Using the unnamed code and r2SCAN+D3(BJ), I worked out the densities of states near the Fermi level of 15 crystals that contain lithium. The results are gathered in the table. The mean atomic mass in the table follows from the formula alone, not from any calculation.

```
crystal          structure  DOS within 0.2 eV of the Fermi level (states/eV per atom)  mean atomic mass (u)
Li2Mg                 Cmcm                                                      0.446                 12.73
LiAl                 Fd-3m                                                      0.132                 16.96
LiSc                P4/nmm                                                      1.202                 25.95
LiSc                  P4mm                                                      1.113                 25.95
LiNbNCl              P-6m2                                                      0.503                 37.33
LiWO3                 R-3c                                                      0.272                 47.76
LiWO3     cubic perovskite                                                      0.195                 47.76
LiOsO3                R-3c                                                      0.520                 49.03
LiAg             CsCl type                                                      0.278                 57.41
LiMgBi        half-Heusler                                                      0.190                 80.08
LiZrTa            P6_3/mmc                                                      1.380                 93.04
LiZnAuSn             F-43m                                                      0.208                 97.00
LiAgAuSn             F-43m                                                      0.220                107.62
LiCdAuSn             F-43m                                                      0.216                108.76
LiInAuSn             F-43m                                                      0.420                109.36
```

The densities of states near the Fermi level range from 0.132 states/eV per atom for LiAl up to 1.380 states/eV per atom for LiZrTa. Here the mean atomic mass and the density of states near the Fermi level appear to go their own ways.

I should add that calculations of this kind say nothing about whether every one of these crystals can be made. Some exist only on paper.